Calculated band gaps of crystals of space group P-4m2

Calculations with mBJ in VASP gave the band gaps shown here. The set covers 7 crystals of space group P-4m2. The input structures had been relaxed with PBEsol first. Mean atomic mass comes from the formula, not from the calculations.

\begin{tabular}{lrr}
\hline
crystal & band gap (eV) & mean atomic mass (u) \\
\hline
Zn2TeSe & 2.29 & 84.3 \\
Zr2HfTiO8 & 3.33 & 44.7 \\
Hg2TeSe & 0.00 & 151.9 \\
SiSnC2 & 1.86 & 42.7 \\
ScAlN2 & 3.52 & 25.0 \\
Cd2TeSe & 1.68 & 107.8 \\
HgZnTe2 & 1.05 & 130.3 \\
\hline
\end{tabular}

The band gap spans from 0.00 eV for Hg2TeSe to 3.52 eV for ScAlN2. In most cases, where the mean atomic mass is higher, the band gap is smaller. Zn2TeSe goes against this. Its mean atomic mass is higher than that of SiSnC2 (84.3 u against 42.7 u). Yet its band gap is larger (2.29 eV against 1.86 eV). Group 1: the 4 crystals that contain tellurium, mean band gap 1.25 eV. Group 2: all others, mean band gap 2.90 eV. Only one element is swapped, moving down its group. The band gap goes down step by step: Zn2TeSe 2.29 eV, Cd2TeSe 1.68 eV, Hg2TeSe 0.00 eV.